## Calculated density and band gap for crystals of space group P2_1

I calculated the density and band gap of 14 crystals of space group P2_1 with PBE, using SIESTA, and the values are collected in the table below. Keep in mind that PBE usually gives band gaps smaller than the measured values. As usual for PBE, the volumes are likely slightly larger than measured and the densities slightly too low.

\begin{tabular}{lrr}
\hline
crystal & density (g/cm³) & band gap (eV) \\
\hline
NiPtSi2 & 9.25 & 0.0 \\
SiGe4Sn & 4.75 & 0.0 \\
CoNiSiGe & 7.53 & 0.0 \\
IrRuSi2 & 10.72 & 0.0 \\
NiRuSi2 & 7.23 & 0.0 \\
Ni4Si3Ge & 6.45 & 0.0 \\
ZnCd3Se4 & 5.37 & 0.8 \\
AlInAsN3 & 5.25 & 1.2 \\
AlGaInN3 & 5.51 & 1.6 \\
AlInBN3 & 5.26 & 2.3 \\
ScAlInN3 & 4.65 & 2.4 \\
AlGaO3 & 3.40 & 3.2 \\
NaCaSiHO4 & 2.72 & 4.6 \\
CaLiSiHO4 & 2.63 & 4.9 \\
\hline
\end{tabular}

Where the density is higher, the band gap is mostly smaller. I'd point out AlGaInN3 and SiGe4Sn as a counterexample. AlGaInN3 has a density of 5.51 g/cm³ and SiGe4Sn one of 4.75 g/cm³, while their band gaps are 1.6 eV and 0.0 eV, so the band gap of AlGaInN3 is larger.